# Calculated values of formation energy and mean nearest-neighbour distance for crystals of space group Fm-3m

Using GPAW 26.7.0, we computed the formation energy and mean nearest-neighbour distance of 7 crystals of space group Fm-3m at the PBE level. The results are listed in the table. The mean atomic mass listed in the table is not a calculated quantity but follows directly from the chemical formula.

| crystal | formation energy (eV/atom) | mean atomic mass (u) | mean nearest-neighbour distance (Å) |
|---|---|---|---|
| La2TiGaS6 | −1.308 | 58.8 | 2.5726 |
| Sr2ZrHfO6 | −3.276 | 54.1 | 2.2520 |
| AgPb3 | 0.128 | 182.4 | 3.3303 |
| Cs2SeBr6 | −1.077 | 91.6 | 2.9086 |
| ZrNbPb2O6 | −2.203 | 69.5 | 2.2087 |
| AuSn3 | 0.056 | 138.3 | 3.1917 |
| ZnPb3 | 0.120 | 171.7 | 3.3334 |

In general, the formation energy increases with the mean atomic mass, so that a higher mean atomic mass mostly goes along with a higher formation energy. Comparing ZrNbPb2O6 and La2TiGaS6 shows a deviation from this behaviour, since ZrNbPb2O6 combines a higher mean atomic mass (69.5 u against 58.8 u) with a formation energy that is lower (−2.203 eV/atom against −1.308 eV/atom).